Below are the band gap, lattice parameter c and volume per atom of 10 crystals of space group R-3m that contain hydrogen, all computed with PBE using GPAW.

| crystal | band gap (eV) | c (Å) | volume per atom (Å³) |
|---|---|---|---|
| HfTiH4 | 0.0 | 15.38 | 8.1 |
| Al3GaH12 | 2.0 | 15.96 | 11.9 |
| NaInH4 | 0.0 | 16.09 | 11.6 |
| LaLuH6 | 0.0 | 18.50 | 9.3 |
| LaCeH6 | 0.0 | 19.09 | 10.4 |
| BaHfH6 | 0.0 | 19.68 | 9.3 |
| RbKH2 | 3.1 | 20.31 | 25.1 |
| K2HCl | 3.7 | 21.04 | 27.7 |
| CsRbH2 | 2.5 | 21.70 | 30.4 |
| Cs2HF | 3.2 | 21.77 | 30.7 |

In most cases, a crystal with a larger volume per atom also has a larger band gap. Compare CsRbH2 and RbKH2: the volume per atom of CsRbH2 is larger (30.4 Å³ against 25.1 Å³), but its band gap is smaller (2.5 eV against 3.1 eV).